**Lattice parameter a and density of crystals of the Cu3Au type: calculated values**

The table below lists the lattice parameter a and density of 15 crystals of the Cu3Au type, as they were calculated with LDA in VASP. The mean atomic mass was not a result of the calculations. It followed directly from the formula.

| crystal | mean atomic mass (u) | a (Å) | density (g/cm³) |
|---|---|---|---|
| ZrH3 | 23.56 | 3.07 | 5.4 |
| SrBe3 | 28.66 | 4.15 | 2.7 |
| SrMg3 | 40.13 | 4.81 | 2.4 |
| SrCa3 | 51.96 | 5.45 | 2.1 |
| K3Pd | 55.93 | 5.08 | 2.8 |
| Mg3Hf | 62.85 | 4.33 | 5.1 |
| LiAg3 | 82.64 | 3.93 | 9.0 |
| Cu3Au | 96.90 | 3.68 | 13.0 |
| PtMo3 | 120.73 | 3.91 | 13.5 |
| AuTc3 | 121.99 | 3.85 | 14.2 |
| Cd3Re | 130.86 | 4.10 | 12.6 |
| La3Ag | 131.15 | 4.82 | 7.8 |
| La3Pb | 155.98 | 4.92 | 8.7 |
| TiPt3 | 158.28 | 3.88 | 18.0 |
| AgPt3 | 173.28 | 3.92 | 19.1 |

As a tendency, the lattice parameter a decreased across the table as the density increased. This did not hold for AgPt3 and ZrH3. The density of AgPt3 was higher (19.1 g/cm³ against 5.4 g/cm³), while its lattice parameter a was larger (3.92 Å against 3.07 Å).

A further exception was La3Pb. Its density (8.7 g/cm³) was higher than that of SrBe3 (2.7 g/cm³), yet its lattice parameter a (4.92 Å) was larger than the 4.15 Å found for SrBe3. The lattice parameter a ranged from 3.07 Å for ZrH3 to 5.45 Å for SrCa3.